**Calculated maximum atomic spin moment, gap between filled and empty levels and change in volume per atom for point defects in crystals that contain chromium**

Below are 8 point defects in crystals that contain chromium. For each one, the table gives maximum atomic spin moment, gap between filled and empty levels and change in volume per atom. The values come from PBEsol calculations in the unnamed code.

| crystal | crystal structure | defect | max. spin moment of an atom (μB) | gap between filled and empty levels (eV) | change in volume (%) |
|---|---|---|---|---|---|
| MgMnCr4Se8 | F-43m | Cd-doped, cell of 28 atoms | 4.043 | 0.00 | 1.690 |
| MnCr2O4 | spinel | Ge-doped, cell of 28 atoms | 3.753 | 0.00 | 0.166 |
| CrF2 | P2_1/c | Ag-doped, −1.2% biaxial strain in the (100) plane, cell of 36 atoms | 3.006 | 0.15 | 0.307 |
| NaCrSe2 | R-3m | Te-doped, cell of 28 atoms | 2.829 | 0.71 | 1.815 |
| CrCuS2 | R3m | Sn-doped, cell of 28 atoms | 2.509 | 0.04 | 3.089 |
| ZnCr2Se2O2 | Cm | P-doped, cell of 28 atoms | 2.449 | 0.00 | -1.264 |
| CrBO3 | R-3c | Co-doped, cell of 40 atoms | 2.406 | 0.61 | -1.278 |
| Li2CrO4 | Cmcm | 12.5% V | 0.180 | 0.00 | 0.428 |

There is no clear link between gap between filled and empty levels and change in volume per atom in these data.